Below are 10 films with (001) faces with their surface energy and mean nearest-neighbour distance, all calculated with PET-MAD-S 1.6 using UPET.

| crystal | crystal structure | film | surface energy (J/m²) | mean nearest-neighbour distance (Å) |
|---|---|---|---|---|
| NaTl(001) | Fd-3m | 7.5 Å | 0.4 | 3.248 |
| Au(001) | fcc | 4.1 Å | 1.1 | 2.875 |
| AuSn4(001) | Ccce | 6.7 Å | 0.4 | 2.711 |
| ScSi(001) | Cmcm | 12.7 Å | 1.5 | 2.577 |
| W2MoSi6(001) | C222 | 19.7 Å | 1.9 | 2.520 |
| SnS2(001) | Fd-3m | 7.8 Å | 0.4 | 2.517 |
| LiCl(001) | rock salt | 10.1 Å | 0.2 | 2.474 |
| Ir2SbAsS2(001) | P2_1 | 17.7 Å | 1.3 | 2.387 |
| SiP2(001) | Pa-3 | 5.7 Å | 0.5 | 2.221 |
| TaNb2CN2(001) | Immm | 14.2 Å | 1.8 | 2.150 |

Across this table, surface energy and mean nearest-neighbour distance vary without a clear connection. NaTl(001) has the largest mean nearest-neighbour distance in the table, 3.248 Å. TaNb2CN2(001) has the smallest mean nearest-neighbour distance, 2.150 Å.